### Calculated work function and surface energy for films with (10-10) faces

This entry covers 9 films with (10-10) faces. Their work function and surface energy come from PBE calculations run in GPAW.

| crystal | crystal structure | film | work function (eV) | surface energy (J/m²) |
|---|---|---|---|---|
| FeSe(10-10) | NiAs type | 13.3 Å | 5.060 | 0.572 |
| Ag(10-10) | P6_3/mmc | 10.2 Å | 4.318 | 0.793 |
| Pt(10-10) | hcp | 4.8 Å | 5.532 | 1.334 |
| Au(10-10) | hcp | 5.0 Å | 5.508 | 0.560 |
| Na3Sb(10-10) | P6_3/mmc | 9.3 Å | 3.132 | 0.595 |
| Ta2NbC3(10-10) | P-3m1 | 8.2 Å | 4.222 | 3.253 |
| CoPt(10-10) | R-3m | 3.9 Å | 5.106 | 1.872 |
| HfSi(10-10) | NiAs type | 13.0 Å | 4.480 | 1.343 |
| Al3Pt2(10-10) | P-3m1 | 7.3 Å | 4.622 | 1.852 |

In this table, the work function and the surface energy show no clear relation. Looking at the work function, Na3Sb(10-10) is at the low end of the table with 3.132 eV and Pt(10-10) at the high end with 5.532 eV.